## Computed degree of spin polarisation near the Fermi level and Drude plasma energy across crystals that contain aluminium

Calculated degree of spin polarisation near the Fermi level and Drude plasma energy for 9 crystals that contain aluminium (PBEsol, the unnamed code).

```json
[
  {"crystal": "Al3Mo", "structure": "Cu3Au type", "degree of spin polarisation (%)": 38, "Drude plasma energy (eV)": 5.62},
  {"crystal": "TiAlCu", "structure": "Imma", "degree of spin polarisation (%)": 17, "Drude plasma energy (eV)": 3.54},
  {"crystal": "AlCu2Mo", "structure": "F-43m", "degree of spin polarisation (%)": 13, "Drude plasma energy (eV)": 3.87},
  {"crystal": "AlCo2Mo", "structure": "P4/mmm", "degree of spin polarisation (%)": 10, "Drude plasma energy (eV)": 4.69},
  {"crystal": "TiAl5", "structure": "R32", "degree of spin polarisation (%)": 5, "Drude plasma energy (eV)": 4.35},
  {"crystal": "Ti2AlAg", "structure": "I4/mmm", "degree of spin polarisation (%)": 5, "Drude plasma energy (eV)": 4.92},
  {"crystal": "TaAlCo2", "structure": "P4/mmm", "degree of spin polarisation (%)": 3, "Drude plasma energy (eV)": 5.23},
  {"crystal": "TiAlRu", "structure": "I4mm", "degree of spin polarisation (%)": 3, "Drude plasma energy (eV)": 3.00},
  {"crystal": "TiAlNiAg", "structure": "P4mm", "degree of spin polarisation (%)": 3, "Drude plasma energy (eV)": 5.27}
]
```

For the 3 entries that contain molybdenum, the mean degree of spin polarisation near the Fermi level comes to 20 %, against 6 % for the others. Plotted against the Drude plasma energy, the degree of spin polarisation near the Fermi level would show no clear pattern for these entries.